**Values of maximum gap near the Fermi level, outward shift of the neighbours and maximum atomic spin moment for point defects in crystals that contain nitrogen**

Calculations with PBE in the unnamed plane-wave code yield the maximum gap near the Fermi level, outward shift of the neighbours and maximum atomic spin moment of the 16 point defects in crystals that contain nitrogen in the table.

| crystal | crystal structure | defect | max. gap near the Fermi level (eV) | mean outward shift of neighbours (Å) | max. spin moment of an atom (μB) |
|---|---|---|---|---|---|
| Y2AlGa2InN6 | P1 | N vacancy (site 6 of 6), cell of 35 atoms | 1.32 | -0.02 | 0.08 |
| AlN | zinc blende | Al vacancy, cell of 53 atoms | 2.14 | 0.22 | 0.44 |
| YSc2Al3N6 | Cm | Al vacancy (6-fold site), cell of 23 atoms | 0.88 | 0.19 | 0.22 |
| Al2InN3 | Cmc2_1 | In vacancy, cell of 47 atoms | 1.34 | 0.19 | 0.44 |
| Si5GeN8 | I-4 | Si vacancy (site 2 of 2), cell of 27 atoms | 2.37 | 0.20 | 0.41 |
| Ti2N2O | Cmc2_1 | N vacancy, cell of 29 atoms | 0.97 | -0.02 | 0.12 |
| Hf5GeN8 | I-4 | Hf vacancy (site 1 of 2), cell of 27 atoms | 1.53 | 0.43 | 0.53 |
| Al3Ga5N8 | P3m1 | Ga vacancy (site 5 of 5), cell of 47 atoms | 1.47 | 0.21 | 0.54 |
| BN | zinc blende | N vacancy, cell of 31 atoms | 3.46 | 0.06 | 0.06 |
| GaInN2 | R3m | In vacancy, cell of 27 atoms | 0.37 | 0.08 | 0.55 |
| Si2GeN4 | I-42d | N vacancy, cell of 27 atoms | 1.01 | -0.06 | 0.09 |
| TaAlN2O | Cc | N vacancy (next to 1 Al and 2 Ta), cell of 39 atoms | 1.59 | -0.09 | 0.08 |
| YGa9In2N12 | P1 | Ga vacancy (site 4 of 9), cell of 23 atoms | 0.33 | 0.15 | 0.53 |
| Zr3Hf3N8 | Imm2 | Zr vacancy (6-fold site), cell of 27 atoms | 0.83 | 0.21 | 0.28 |
| ScAlN2 | Pmn2_1 | N vacancy (next to 3 Al and 1 Sc), cell of 31 atoms | 1.17 | 0.00 | 0.10 |
| Si3N4 | I-43d | N vacancy, cell of 27 atoms | 1.85 | -0.05 | 0.05 |

The maximum atomic spin moment ranges from 0.05 μB for the N vacancy in Si3N4 to 0.55 μB for the In vacancy in GaInN2. Crystals with a larger maximum atomic spin moment tend to have a larger outward shift of the neighbours as well. An exception is the In vacancy in GaInN2: its maximum atomic spin moment is larger than that of the Zr vacancy in Zr3Hf3N8 (0.55 μB against 0.28 μB), yet its outward shift of the neighbours is smaller (0.08 Å against 0.21 Å). Although the maximum atomic spin moment of the Hf vacancy in Hf5GeN8 (0.53 μB) is close to that of the Ga vacancy in Al3Ga5N8 (0.54 μB), their outward shift of the neighbours differs clearly: 0.43 Å against 0.21 Å.